For 10 crystals of space group P2_1/c, I calculated the band gaps with PBE0@PBE, using GPAW 26.7.0. The values are collected below. The geometries used here come from an earlier relaxation with PBE. The mean atomic mass follows from the formula alone and was not calculated.

```json
[
  {"crystal": "HfSe2", "band gap (eV)": 2.031, "mean atomic mass (u)": 112},
  {"crystal": "BaMgTe4", "band gap (eV)": 2.267, "mean atomic mass (u)": 112},
  {"crystal": "SrMgTe4", "band gap (eV)": 2.699, "mean atomic mass (u)": 104},
  {"crystal": "CaMgTe4", "band gap (eV)": 2.774, "mean atomic mass (u)": 96},
  {"crystal": "Rb2SrPbBr6", "band gap (eV)": 4.067, "mean atomic mass (u)": 95},
  {"crystal": "HfO2", "band gap (eV)": 6.595, "mean atomic mass (u)": 70},
  {"crystal": "ZrHfO4", "band gap (eV)": 6.346, "mean atomic mass (u)": 56},
  {"crystal": "SnPS3", "band gap (eV)": 3.159, "mean atomic mass (u)": 49},
  {"crystal": "HfSiO4", "band gap (eV)": 5.704, "mean atomic mass (u)": 45},
  {"crystal": "ZnGeN2", "band gap (eV)": 3.468, "mean atomic mass (u)": 42}
]
```

As a rule, though not without exceptions, a higher mean atomic mass goes together with a smaller band gap in this table. This does not hold for HfO2 and ZnGeN2. Although the mean atomic mass of HfO2 is higher (70 u compared with 42 u), its band gap is larger (6.595 eV compared with 3.468 eV).